Here we summarize PBEsol calculations in VASP 6.6.1 of the elastic constant C11, elastic constant C12, Young's modulus and elastic constant C13 for 10 crystals of space group P4/mmm.

\begin{tabular}{lrrrr}
\hline
crystal & C11 (GPa) & C12 (GPa) & Young's modulus (GPa) & C13 (GPa) \\
\hline
NiRu2Si2Ge & 370.4 & 147.3 & 223.93 & 160.13 \\
CaYSbS & 104.8 & 58.6 & 95.16 & 19.14 \\
Ti2NbAl5 & 194.5 & 110.0 & 201.87 & 70.04 \\
HfTaCN & 586.1 & 257.5 & 498.40 & 120.90 \\
VIr & 541.0 & 127.4 & 350.39 & 235.09 \\
CaYPS & 143.1 & 65.4 & 129.25 & 24.56 \\
Mg2ZnPd & 98.4 & 66.9 & 92.06 & 67.07 \\
SrCaLi2H6 & 124.0 & 11.1 & 115.86 & 9.61 \\
CaYAsS & 132.0 & 63.1 & 119.88 & 22.99 \\
Y3InN4 & 325.9 & 79.8 & 280.57 & 96.50 \\
\hline
\end{tabular}

The elastic constant C13 and the elastic constant C12 tend to move in the same direction here, so crystals with a higher elastic constant C13 generally have a higher elastic constant C12. Compare VIr and HfTaCN. The elastic constant C13 is higher for VIr (235.09 GPa against 120.90 GPa), but the elastic constant C12 of VIr is lower (127.4 GPa against 257.5 GPa), contrary to the trend.